We calculated the formation energy, effective hole mass and effective electron mass of 12 crystals of space group Cm that contain phosphorus with PBEsol. The runs were done in VASP 6.6.1. The table below collects the results.

| crystal | formation energy (eV/atom) | hole mass (mₑ) | electron mass (mₑ) |
|---|---|---|---|
| AlIn4As3P2 | -0.24 | 0.072 | 0.03 |
| In6AsP5 | -0.20 | 0.087 | 0.03 |
| In4AsP3 | -0.20 | 0.089 | 0.03 |
| Ga5SbAs2P2 | -0.29 | 0.103 | 0.05 |
| GaInP2 | -0.29 | 0.169 | 0.08 |
| AlGa4As3P2 | -0.37 | 0.171 | 0.08 |
| ScGa2In3P6 | -0.34 | 0.262 | 0.12 |
| Al3Ga2InAs2P4 | -0.40 | 0.273 | 0.19 |
| Al2GaInP4 | -0.43 | 0.280 | 0.33 |
| Al3Ga2P4N | -0.54 | 0.308 | 0.46 |
| Al5In2SbAsP5 | -0.37 | 0.363 | 0.34 |
| Zn3In3As2PTe3 | -0.29 | 0.425 | 0.03 |

In most cases, the crystals with a larger effective hole mass have a lower formation energy. Compare Zn3In3As2PTe3 with Al3Ga2InAs2P4. The effective hole mass is larger for Zn3In3As2PTe3 (0.425 mₑ against 0.273 mₑ). The formation energy is higher for Zn3In3As2PTe3 (-0.29 eV/atom against -0.40 eV/atom). The effective hole mass reaches its maximum of 0.425 mₑ for Zn3In3As2PTe3. Its minimum, 0.072 mₑ, belongs to AlIn4As3P2.

Such calculations leave open whether each of these crystals can be made. Some are so far known only on paper.